**Minimum optical phonon frequency, elastic constant C11 and elastic constant C33 in a set of crystals of space group P3m1**

We calculated the minimum optical phonon frequency, elastic constant C11 and elastic constant C33 of 18 crystals of space group P3m1 with PET-MAD-S 1.6, using UPET, and the results are collected in the table.

```
crystal     min. optical phonon at Γ (cm⁻¹)  C11 (GPa)  C33 (GPa)
TaWMo2N4                               46.9     311.53     581.44
TaSi5C6                                86.8     426.22     487.92
HfWC                                  107.3     416.56     431.96
AlB5As2P4                              80.6     282.80     325.49
Si5Ge2SnC4                             59.7     228.01     314.78
CuAgRhIr                               60.2     330.13     282.03
NbSi2Ge2C                              29.8     106.41     243.86
Li2CuN                                106.5     129.24     219.80
Ti4Ge2SnC3                             15.2     129.27     210.20
Si3Ge2PbC2                             49.9     158.53     180.51
BeGeAs2                                71.5     140.21     155.22
SiGe11                                 38.1     121.38     146.81
AlInSbN                                75.0     103.69     146.28
In3SbAsN                               23.5      82.78     124.49
Mg5Cd3S8                               24.6      84.04      96.43
AlGaIn4Sb6                             23.1      78.23      92.03
Mg6TeSe2S3                             33.4      75.87      75.34
GaIn5SbN5                              17.8     158.17      66.29
```

As a rule, though not a strict one, the crystals with a higher elastic constant C33 are also those with a higher elastic constant C11. One exception is NbSi2Ge2C compared with GaIn5SbN5. Although the elastic constant C33 of NbSi2Ge2C is higher, at 243.86 GPa against 66.29 GPa, its elastic constant C11 of 106.41 GPa is lower than the 158.17 GPa of GaIn5SbN5. The highest elastic constant C11 in the table belongs to TaSi5C6, at 426.22 GPa, and the lowest to Mg6TeSe2S3, at 75.87 GPa.